Crystals of two elements: Fermi velocity and density of states near the Fermi level

Below are 13 crystals of two elements with their Fermi velocity and density of states near the Fermi level. Each value was computed in FLEUR at the LDA level. The crystal structures were relaxed beforehand with PBEsol.

| crystal | structure | mean Fermi velocity (×10⁵ m/s) | DOS within 0.2 eV of the Fermi level (states/eV per atom) |
|---|---|---|---|
| TiAu | CsCl type | 2.69 | 1.726 |
| Ta2Nb | P-3m1 | 3.90 | 1.317 |
| TaW | Cmmm | 6.82 | 0.688 |
| WN | wurtzite | 3.97 | 0.679 |
| IrMo | Pmma | 5.53 | 0.666 |
| YAu | CsCl type | 6.00 | 0.614 |
| Mo2N | R-3m | 4.14 | 0.565 |
| InRh | CsCl type | 3.82 | 0.560 |
| W2Mo | I4/mmm | 7.23 | 0.533 |
| ZrP | rock salt | 8.13 | 0.442 |
| HgTe | I-4m2 | 10.94 | 0.395 |
| YBi | rock salt | 7.37 | 0.152 |
| Ge3Pb | R3m | 6.39 | 0.151 |

- The Fermi velocity spans from 2.69 ×10⁵ m/s for TiAu to 10.94 ×10⁵ m/s for HgTe.
- A higher Fermi velocity usually goes with a lower density of states near the Fermi level in this table.
- Compare TaW and InRh. TaW has the higher Fermi velocity, 6.82 ×10⁵ m/s against 3.82 ×10⁵ m/s. Its density of states near the Fermi level, 0.688 states/eV per atom, is still higher than the 0.560 states/eV per atom of InRh.
- Likewise, ZrP does not follow the tendency when set against Ge3Pb. Its Fermi velocity is 8.13 ×10⁵ m/s, while Ge3Pb has 6.39 ×10⁵ m/s. So ZrP has the higher Fermi velocity. Its density of states near the Fermi level of 0.442 states/eV per atom is still higher than the 0.151 states/eV per atom of Ge3Pb.
- The Fermi velocity hardly separates Ta2Nb (3.90 ×10⁵ m/s) from WN (3.97 ×10⁵ m/s). The density of states near the Fermi level does, at 1.317 states/eV per atom and 0.679 states/eV per atom.